**Calculated elastic constant C44, band gap and elastic constant C33 for crystals that contain gallium**

This page collects calculated values of elastic constant C44, band gap and elastic constant C33 for 8 crystals that contain gallium. All calculations were carried out in the unnamed code with r2SCAN.

| crystal | C44 (GPa) | band gap (eV) | C33 (GPa) |
|---|---|---|---|
| Ca2GaAgSe4 (I-42m) | 3.3 | 1.7 | 52.5 |
| GaAgTe2 (I-42d) | 24.2 | 0.7 | 58.7 |
| Ga3As2P (I-4m2) | 64.0 | 1.4 | 125.0 |
| AlGaIn2S6 (P-6m2) | 44.5 | 0.8 | 154.6 |
| Ga3As2P (P3m1) | 45.2 | 1.3 | 163.7 |
| Ga2InAs2N (P3m1) | 33.8 | 0.0 | 170.1 |
| GaCoCuRu (P4mm) | 134.8 | 0.0 | 241.6 |
| LuGaO3 (P6_3cm) | 115.3 | 3.4 | 341.1 |

Comparing the elastic constant C33 with the band gap across the table reveals no consistent pattern.